# Transverse speeds of sound for crystals that contain bismuth: calculated values

We computed transverse speeds of sound with PBE in VASP 6.6.1 for 11 crystals that contain bismuth, and the table gives the results. The mean atomic mass in the table is not a calculated result: it follows directly from the chemical formula.

```
crystal	structure	mean atomic mass (u)	transverse speed of sound (km/s)
Ca6BiPCl6	P4/mmm	49.5	2.8
LaScAlBiO6	R3	51.6	2.8
Li3Bi	P6_3/mmc	57.4	2.2
Ba2BiSbO6	Fm-3m	70.1	2.9
Ba2TaBiO6	C2/m	76.1	2.4
TaPb2BiO6	R-3	90.0	2.1
Sr4Bi2O	I4/mmm	112.1	2.1
Zr4Co4Bi3Sb	P-43m	112.4	2.7
Ba2InBi	Amm2	149.6	1.5
BaAgBi	P6_3/mmc	151.4	1.7
HgBi2	P6/mmm	206.2	1.1
```

Of all entries, Ba2BiSbO6 has the highest transverse speed of sound, at 2.9 km/s, and HgBi2 the lowest, at 1.1 km/s. The mean atomic mass and the transverse speed of sound tend to move in opposite directions: where the mean atomic mass is higher, the transverse speed of sound is mostly lower. Look at Zr4Co4Bi3Sb and Li3Bi to see that the rule is not strict: Zr4Co4Bi3Sb has a higher mean atomic mass (112.4 u against 57.4 u), but a higher transverse speed of sound (2.7 km/s against 2.2 km/s).